# Calculated lattice parameter c, band gap and elastic constant C33 of crystals of space group R3c

The table lists the lattice parameter c, band gap and elastic constant C33 of 14 crystals of space group R3c, calculated with PBE in VASP.

| crystal | c (Å) | band gap (eV) | C33 (GPa) |
|---|---|---|---|
| ScAlO3 | 13.3144 | 4.67 | 245.9 |
| LuYO3 | 14.9767 | 4.55 | 187.5 |
| LiNbO3 | 14.0022 | 3.51 | 216.1 |
| MgTiO3 | 13.8948 | 3.41 | 249.1 |
| HfZnO3 | 14.4614 | 3.40 | 238.0 |
| LuGaO3 | 13.9242 | 3.05 | 163.3 |
| NaNbO3 | 13.9008 | 2.84 | 177.6 |
| ScInO3 | 14.6386 | 2.69 | 221.2 |
| MgPbO3 | 14.5612 | 0.88 | 177.6 |
| TaAgS3 | 17.2188 | 0.69 | 86.9 |
| ZnSiS3 | 16.2504 | 0.36 | 124.5 |
| NiBiO3 | 13.4069 | 0.00 | 151.7 |
| RuBiO3 | 12.7398 | 0.00 | 135.3 |
| ZnSiSe3 | 17.3982 | 0.00 | 94.3 |

- The band gap generally follows the elastic constant C33: a higher elastic constant C33 mostly comes with a larger band gap.
- HfZnO3 has a higher elastic constant C33 than LuYO3 (238.0 GPa against 187.5 GPa), yet its band gap is smaller: 3.40 eV against 4.55 eV.
- Another counterexample is found in NiBiO3 and TaAgS3. With 151.7 GPa, NiBiO3 has a higher elastic constant C33 than TaAgS3 with 86.9 GPa, while its band gap (0.00 eV) is smaller than that of TaAgS3 (0.69 eV).
- The highest elastic constant C33 in the table belongs to MgTiO3 (249.1 GPa), the lowest to TaAgS3 (86.9 GPa).